# Values of maximum gap near the Fermi level, defect formation energy and maximum atomic spin moment for point defects in crystals that contain nickel

The 6 point defects in crystals that contain nickel below are listed with their maximum gap near the Fermi level, defect formation energy and maximum atomic spin moment, computed by PBEsol in VASP.

```
crystal    crystal structure                                             defect  max. gap near the Fermi level (eV)  defect formation energy (eV)  max. spin moment of an atom (μB)
MnNiO3                   R-3                        O vacancy, cell of 39 atoms                                0.24                          3.55                               3.0
Ti2CoNiO6                 R3  Co-on-Ti antisite (site 1 of 2), cell of 40 atoms                                0.22                          6.12                               2.6
NiF2                P4_2/mnm                   F interstitial, cell of 25 atoms                                0.34                          3.26                               1.8
NiP2O6                 P-31m                        O vacancy, cell of 26 atoms                                1.31                          5.08                               1.6
Mg3NiF8                 P2/m          F vacancy (site 3 of 4), cell of 23 atoms                                0.73                          4.45                               1.4
MgTi2NiO6                 R3                       Mg vacancy, cell of 39 atoms                                0.47                          6.71                               1.4
```

Crystals with a larger maximum atomic spin moment tend to have a smaller maximum gap near the Fermi level. The trend does not hold for the O vacancy in NiP2O6 relative to the Mg vacancy in MgTi2NiO6: maximum atomic spin moment 1.6 μB against 1.4 μB, maximum gap near the Fermi level 1.31 eV against 0.47 eV. The crystal with the larger maximum atomic spin moment thus has the larger maximum gap near the Fermi level. The maximum gap near the Fermi level ranges from 0.22 eV for the Co-on-Ti antisite in Ti2CoNiO6 to 1.31 eV for the O vacancy in NiP2O6.

The defects are neutral. Their energies refer to atoms exchanged with the pure elements.